This brief collects calculated values of work function and maximum atomic spin moment for 11 films that contain nickel. All calculations were done with revPBE in SIESTA. All geometries had been relaxed with PBE prior to the calculations reported here.

```
crystal           crystal structure                     film  work function (eV)  max. spin moment of an atom (μB)
Ni3Cu(10-10)                      –   9 Å, Cu at the surface                 4.7                             0.687
Ni3Au(10-10)                      –   9 Å, Au at the surface                 5.1                             0.695
HfFe2Ni2As2(001)                  –   8 Å, Fe at the surface                 3.9                             2.688
Fe5Ni9Pd6(111)                    –  10 Å, Pd at the surface                 4.9                             3.147
HfCo2Ni2As2(001)                  –   8 Å, Co at the surface                 4.3                             1.391
FeNi3(111)                        –  10 Å, Ni at the surface                 4.6                             3.076
Fe4Ni(001)                   I4/mmm                   21.3 Å                 3.2                             3.039
Fe2CoNi(110)                 P4/mmm                    8.2 Å                 4.4                             3.026
Ni3Pt(10-10)                      –   9 Å, Pt at the surface                 5.3                             0.748
Fe5Co6Ni9(111)                    –  10 Å, Co at the surface                 4.6                             2.968
Fe5Ni9Pt6(111)                    –  10 Å, Pt at the surface                 5.1                             3.055
```

Knowing the work function of a crystal here says little about its maximum atomic spin moment. Of all entries, Fe4Ni(001) shows the smallest work function, 3.2 eV, while Ni3Pt(10-10) shows the largest, 5.3 eV.